### Shear modulus, band gap and formation energy of crystals of space group C2/m

For 11 crystals of space group C2/m, we compute the shear modulus, band gap and formation energy with HSE06, using the unnamed plane-wave code, and collect the results in the table below.

```
crystal     shear modulus (GPa)  band gap (eV)  formation energy (eV/atom)
NbW4Mo                   139.18            0.0                     -0.0637
HfZn3Al2Ga                54.50            0.0                     -0.1845
HfZn3AlGa2                52.95            0.0                     -0.1991
VMoSi4                   164.01            0.0                     -0.4978
CdPb5S6                   27.14            1.3                     -0.5719
MoP2                     137.06            0.0                     -0.5766
Mg6Te5Se                  34.76            1.2                     -1.0316
Mg6TeSe5                  42.24            2.2                     -1.3135
ScIn2Cu3O6                42.15            2.4                     -1.6426
Ca2MgHg3O6                23.41            3.7                     -1.6703
Sc2InCu3O6                45.02            3.2                     -2.0875
```

- Of all the crystals here, VMoSi4 shows the highest shear modulus, at 164.01 GPa, while Ca2MgHg3O6 shows the lowest shear modulus, at 23.41 GPa.
- Crystals with a higher shear modulus tend to have a smaller band gap.
- The trend breaks for Sc2InCu3O6 and CdPb5S6. Although the shear modulus of Sc2InCu3O6 is higher (45.02 GPa, compared with 27.14 GPa for CdPb5S6), the band gap of Sc2InCu3O6 is larger (3.2 eV, compared with 1.3 eV).
- Mg6TeSe5 and Mg6Te5Se also break the trend. The shear modulus of Mg6TeSe5 is higher (42.24 GPa versus 34.76 GPa), yet Mg6TeSe5 has a larger band gap, 2.2 eV against 1.2 eV.
- Averaged over the 3 crystals that contain molybdenum, the shear modulus is 146.75 GPa. For the remaining crystals, the mean is 40.27 GPa.